## On the formation energy and lattice parameter c of crystals of the WC type

Collected below are the formation energy and lattice parameter c of 10 crystals of the WC type, obtained from PBEsol calculations carried out with Quantum ESPRESSO 7.5.

```
crystal,formation energy (eV/atom),c (Å)
PtRu,0.122,4.36
CoRh,0.062,4.14
YSc,0.049,5.32
FeNi,0.008,4.06
WSi,-0.137,3.51
AlN,-0.760,2.57
ZrTe,-0.987,3.86
YTe,-1.357,4.00
YN,-1.411,3.02
TiO,-2.637,2.80
```

Of the crystals listed, YSc has the largest lattice parameter c, at 5.32 Å, and AlN the smallest, at 2.57 Å. The table shows a general tendency for the lattice parameter c to rise with the formation energy, even if individual crystals depart from it. A comparison of WSi with YTe runs the other way. With -0.137 eV/atom against -1.357 eV/atom, the formation energy of WSi is higher, while its lattice parameter c, 3.51 Å against 4.00 Å, is smaller.